Using Quantum ESPRESSO 7.5, we computed the volume per atom, Fermi velocity, density of states near the Fermi level and density of 15 crystals of two elements at the WC level. The results are listed in the table.

```
crystal    structure  volume per atom (Å³)  mean Fermi velocity (×10⁵ m/s)  DOS within 0.2 eV of the Fermi level (states/eV per atom)  density (g/cm³)
FeN      zinc blende                   9.1                             3.7                                                       0.64             6.34
CoO         P4_2/mmc                   9.2                             1.6                                                       1.09             6.74
FeCo       CsCl type                  11.0                             4.0                                                       0.68             8.64
AlFe3     Cu3Au type                  11.7                             2.9                                                       0.53             6.89
AlNi       CsCl type                  11.7                             7.0                                                       0.41             6.06
FeRh       CsCl type                  13.1                             3.0                                                       0.95            10.03
NbRh          P4/mmm                  15.4                             6.1                                                       0.82            10.54
Ag3Au     Cu3Au type                  16.8                            10.8                                                       0.26            12.86
MgAg       CsCl type                  17.8                            12.9                                                       0.29             6.18
ZnGa2       fluorite                  17.8                            13.2                                                       0.33             6.38
Ag3Sn          P-6m2                  18.6                            12.3                                                       0.27             9.85
Zr2Zn         I4/mmm                  19.7                             3.3                                                       1.09             6.96
SnP             I4mm                  21.9                            13.5                                                       0.25             5.68
InAs       rock salt                  22.7                             8.5                                                       0.56             6.95
SnTe       CsCl type                  27.7                             8.1                                                       0.70             7.38
```

A higher density of states near the Fermi level is, for most of the crystals, accompanied by a lower Fermi velocity. This trend is not without exceptions. NbRh has a higher density of states near the Fermi level than AlFe3 (0.82 states/eV per atom against 0.53 states/eV per atom), yet its Fermi velocity is higher (6.1 ×10⁵ m/s against 2.9 ×10⁵ m/s).